**Results for crystals of space group P4/mmm: densities of states near the Fermi level**

Calculated densities of states near the Fermi level (method PBEsol, code CP2K) are tabulated for 11 crystals of space group P4/mmm. The crystal structures had been relaxed beforehand with r2SCAN. The mean atomic mass is not a result of the calculations. It follows from the formula.

| crystal | mean atomic mass (u) | DOS within 0.2 eV of the Fermi level (states/eV per atom) |
|---|---|---|
| Al4CuRu | 45.4 | 0.344 |
| LaMg2TaO6 | 46.4 | 0.204 |
| Zr2TaAlW4 | 140.7 | 1.004 |
| TiAl2Ni | 40.1 | 0.505 |
| Al4Ni5Cu | 46.5 | 0.465 |
| TaNb2AlW4 | 141.1 | 0.852 |
| Ti2TaBi | 121.4 | 0.851 |
| Pt5Rh | 179.7 | 1.786 |
| Ti2TaAlW4 | 129.9 | 1.166 |
| ZrHfTi2N4 | 52.7 | 0.403 |
| Al3Cu | 36.1 | 0.293 |

The mean atomic mass follows the density of states near the Fermi level in most cases: a higher density of states near the Fermi level, a higher mean atomic mass. TiAl2Ni has a higher density of states near the Fermi level than LaMg2TaO6, 0.505 states/eV per atom against 0.204 states/eV per atom, but a lower mean atomic mass, 40.1 u against 46.4 u. This runs against the trend. Of all entries, the density of states near the Fermi level is highest for Pt5Rh, at 1.786 states/eV per atom, and lowest for LaMg2TaO6, at 0.204 states/eV per atom.